Listed below are the lattice parameter a and density of 16 crystals of the NiAs type, as calculated with r2SCAN+SOC using the unnamed plane-wave code. The mean atomic mass depends only on the chemical formula and is therefore not a result of the calculations.

| crystal | mean atomic mass (u) | a (Å) | density (g/cm³) |
|---|---|---|---|
| IrPb | 199.71 | 4.165 | 15.8 |
| TaN | 97.48 | 2.948 | 15.3 |
| AuPb | 202.08 | 4.550 | 13.3 |
| AuBi | 202.97 | 4.627 | 13.1 |
| NbPt | 143.99 | 4.046 | 12.6 |
| NiBi | 133.84 | 4.119 | 11.5 |
| AuSi | 112.53 | 3.882 | 10.5 |
| NbRh | 97.91 | 3.903 | 9.1 |
| MoN | 54.98 | 2.898 | 9.1 |
| CoTe | 93.27 | 3.864 | 9.0 |
| NbN | 53.46 | 2.969 | 8.3 |
| CuSn | 91.13 | 4.140 | 8.2 |
| NbCu | 78.23 | 4.010 | 8.0 |
| ZrN | 52.62 | 3.186 | 7.2 |
| BaO | 76.66 | 3.786 | 6.2 |
| SrO | 51.81 | 3.547 | 5.1 |

The lattice parameters a and mean atomic masses in the table are broadly correlated: crystals with a larger lattice parameter a mostly show a higher mean atomic mass. An exception to this trend is CuSn: its lattice parameter a is larger than that of AuSi (4.140 Å vs 3.882 Å), yet its mean atomic mass is lower (91.13 u vs 112.53 u). Of the crystals listed, AuBi has the largest lattice parameter a (4.627 Å) and MoN the smallest lattice parameter a (2.898 Å). A similar lattice parameter a does not imply a similar mean atomic mass, as the comparison of IrPb (4.165 Å, 199.71 u) with NiBi (4.119 Å, 133.84 u) shows. The mean lattice parameter a amounts to 3.000 Å for the 4 crystals that contain nitrogen and to 4.053 Å for all other crystals in the table.